Below are 20 crystals that contain zirconium with their Debye temperature, shear modulus and minimum optical phonon frequency. The values come from calculations with SevenNet-l3i5, run in SevenNet.

<table>
<tr><th>crystal</th><th>elastic Debye temperature (K)</th><th>shear modulus (GPa)</th><th>min. optical phonon at Γ (cm⁻¹)</th></tr>
<tr><td>Sc2Zr2O7 (Fd-3m)</td><td>559</td><td>70.64</td><td>-170</td></tr>
<tr><td>Zr2TaC2N (P-3m1)</td><td>548</td><td>131.73</td><td>96</td></tr>
<tr><td>ZrTi2WO8 (Pmmm)</td><td>535</td><td>77.65</td><td>-257</td></tr>
<tr><td>Zr3Hf2O10 (C2/m)</td><td>529</td><td>98.64</td><td>71</td></tr>
<tr><td>Mg4ZrHfO8 (C2/m)</td><td>513</td><td>60.80</td><td>84</td></tr>
<tr><td>ZrMoN2 (P-3m1)</td><td>499</td><td>87.46</td><td>83</td></tr>
<tr><td>BaSrZr2O6 (Pmm2)</td><td>489</td><td>73.61</td><td>52</td></tr>
<tr><td>ZrHf2NbN4 (I-4m2)</td><td>459</td><td>103.44</td><td>104</td></tr>
<tr><td>BaZr2PbO6 (P4/mmm)</td><td>449</td><td>76.61</td><td>-108</td></tr>
<tr><td>SrZr2PbO6 (Pmm2)</td><td>385</td><td>51.37</td><td>58</td></tr>
<tr><td>ZrNi3 (Cu3Au type)</td><td>381</td><td>60.73</td><td>140</td></tr>
<tr><td>ZrAl6W (P4/mmm)</td><td>369</td><td>43.63</td><td>101</td></tr>
<tr><td>Zr3HfO8 (C222)</td><td>368</td><td>39.17</td><td>106</td></tr>
<tr><td>Zr3P4 (I-43d)</td><td>366</td><td>43.08</td><td>87</td></tr>
<tr><td>ZrHfWN3 (P3m1)</td><td>364</td><td>71.07</td><td>83</td></tr>
<tr><td>ZrW3C4 (R-3m)</td><td>329</td><td>61.17</td><td>27</td></tr>
<tr><td>ZrGeN2 (R-3m)</td><td>300</td><td>26.32</td><td>-156</td></tr>
<tr><td>Zr6NiGe2 (P-62m)</td><td>284</td><td>36.56</td><td>94</td></tr>
<tr><td>ZrPtGe (half-Heusler)</td><td>233</td><td>35.00</td><td>170</td></tr>
<tr><td>ZrHf (R-3m)</td><td>183</td><td>23.29</td><td>64</td></tr>
</table>

Sc2Zr2O7 has the highest Debye temperature in the table, 559 K. ZrHf has the lowest Debye temperature, 183 K. Where the Debye temperature is higher, the shear modulus is mostly higher as well. An exception is Sc2Zr2O7. It has a higher Debye temperature than ZrHf2NbN4 (559 K and 459 K), yet a lower shear modulus (70.64 GPa and 103.44 GPa). Averaged over the 3 crystals that contain germanium, the Debye temperature is 272 K. For the others it is 431 K.

The phonon table gives imaginary frequencies with a minus sign. A structure with such a frequency is not stable in this form.